Listed below are the mean nearest-neighbour distance, minimum optical phonon frequency and density of states near the Fermi level of 15 crystals of space group P-6m2 that contain nitrogen, as obtained from calculations at the PBEsol level with VASP 6.6.1.

| crystal | mean nearest-neighbour distance (Å) | min. optical phonon at Γ (cm⁻¹) | DOS within 0.2 eV of the Fermi level (states/eV per atom) |
|---|---|---|---|
| Ru2Mo3N5 | 2.09 | −128.55 | 0.63 |
| Hf3MoN4 | 2.21 | −83.70 | 0.51 |
| ScCu2IN2 | 2.15 | 38.49 | 0.77 |
| W2Mo3N5 | 2.16 | 65.29 | 0.57 |
| Zr4AlSiN2 | 2.41 | 81.93 | 0.39 |
| Nb4AlSiN2 | 2.32 | 85.54 | 0.38 |
| WMo2N3 | 2.16 | 89.85 | 0.53 |
| Nb2Mo3N5 | 2.18 | 94.46 | 0.39 |
| Zr2TiNbN4 | 2.19 | 116.40 | 0.41 |
| Ta2NbCN2 | 2.22 | 123.01 | 0.40 |
| TaWN2 | 2.19 | 128.87 | 0.40 |
| Ta2NbN3 | 2.21 | 131.85 | 0.07 |
| Ta2VN3 | 2.15 | 133.62 | 0.08 |
| ZrTaN2 | 2.21 | 143.52 | 0.36 |
| NbMo2CN2 | 2.18 | 173.52 | 0.29 |

Among the crystals in the table, NbMo2CN2 has the highest minimum optical phonon frequency, at 173.52 cm⁻¹, and Ru2Mo3N5 has the lowest minimum optical phonon frequency, at −128.55 cm⁻¹. On the whole, a higher density of states near the Fermi level is accompanied by a lower minimum optical phonon frequency. An exception is Zr2TiNbN4. Its density of states near the Fermi level (0.41 states/eV per atom) is higher than that of Zr4AlSiN2 (0.39 states/eV per atom), yet its minimum optical phonon frequency, 116.40 cm⁻¹, is higher than the 81.93 cm⁻¹ of Zr4AlSiN2. The phonon frequencies are tabulated with imaginary values given as negative numbers. Any such value means that the structure, in this form, is not stable.